Crystals that contain oxygen: calculated band gap and volume per atom

The table below collects the calculated band gap and volume per atom of 10 crystals that contain oxygen, obtained with PBEsol in the unnamed code. The mean atomic mass in the table is not a result of the calculations but follows from the formula. Band gaps calculated with PBEsol are usually smaller than measured ones. Not all of these crystals are necessarily makeable, and calculations of this kind do not settle the question. Some exist only on paper.

```json
[
  {"crystal": "SrTaNO2", "structure": "Ama2", "band gap (eV)": 1.16, "mean atomic mass (u)": 63, "volume per atom (Å³)": 12.911},
  {"crystal": "MgZnW2O6", "structure": "R3", "band gap (eV)": 0.00, "mean atomic mass (u)": 55, "volume per atom (Å³)": 10.542},
  {"crystal": "Zr2Hf2SnO10", "structure": "R-3m", "band gap (eV)": 2.83, "mean atomic mass (u)": 55, "volume per atom (Å³)": 10.804},
  {"crystal": "Ca3TaO4", "structure": "Pm-3m", "band gap (eV)": 0.00, "mean atomic mass (u)": 46, "volume per atom (Å³)": 12.267},
  {"crystal": "NbPO4", "structure": "Cmmm", "band gap (eV)": 0.00, "mean atomic mass (u)": 31, "volume per atom (Å³)": 9.432},
  {"crystal": "AlMoO4", "structure": "Cmmm", "band gap (eV)": 0.00, "mean atomic mass (u)": 31, "volume per atom (Å³)": 9.836},
  {"crystal": "Mg2ZrTiO6", "structure": "P4/mcc", "band gap (eV)": 2.49, "mean atomic mass (u)": 28, "volume per atom (Å³)": 11.340},
  {"crystal": "Si3SnO8", "structure": "R3m", "band gap (eV)": 3.23, "mean atomic mass (u)": 28, "volume per atom (Å³)": 19.499},
  {"crystal": "K2ScBO4", "structure": "F-43m", "band gap (eV)": 2.92, "mean atomic mass (u)": 25, "volume per atom (Å³)": 15.033},
  {"crystal": "SiO2", "structure": "I-42d", "band gap (eV)": 5.81, "mean atomic mass (u)": 20, "volume per atom (Å³)": 15.187}
]
```

Despite almost equal volumes per atom, 15.033 Å³ for K2ScBO4 and 15.187 Å³ for SiO2, the two differ clearly in band gap: 2.92 eV against 5.81 eV. Where the volume per atom is larger, the band gap is usually larger too. An exception appears with SrTaNO2 and Zr2Hf2SnO10. Although SrTaNO2 has the larger volume per atom (12.911 Å³ against 10.804 Å³), its band gap of 1.16 eV is smaller than the 2.83 eV of Zr2Hf2SnO10.